Computed electron affinity and minimum direct gap for films with (100) faces that contain oxygen

Using optB86b-vdW in VASP 6.6.1, we calculated the electron affinity and minimum direct gap of 6 films with (100) faces that contain oxygen, and the results are collected in the table below. The structures used here come from an earlier relaxation with PBE, a different method from the one used for the values.

```
crystal      crystal structure    film  electron affinity (eV)  minimum direct gap (eV)
TiSiO4(100)             Pmn2_1   8.5 Å                     4.3                     2.13
HfGeO4(100)               Cmmm  13.1 Å                     7.0                     1.04
TiO2(100)               rutile  11.6 Å                     5.8                     2.03
SiO2(100)             P4_12_12  12.7 Å                     5.2                     2.18
ZrGeO4(100)              I-4m2   7.7 Å                     4.2                     2.91
SiGeO4(100)               P2_1  13.2 Å                     6.0                     1.07
```

A larger minimum direct gap tends to go with a smaller electron affinity in this table. The comparison of SiO2(100) with TiSiO4(100) goes against the trend. With 2.18 eV to 2.13 eV, SiO2(100) has the larger minimum direct gap, but with 5.2 eV to 4.3 eV, its electron affinity is the larger of the two. Of all the crystals here, ZrGeO4(100) has the largest minimum direct gap, at 2.91 eV, and HfGeO4(100) the smallest minimum direct gap, at 1.04 eV.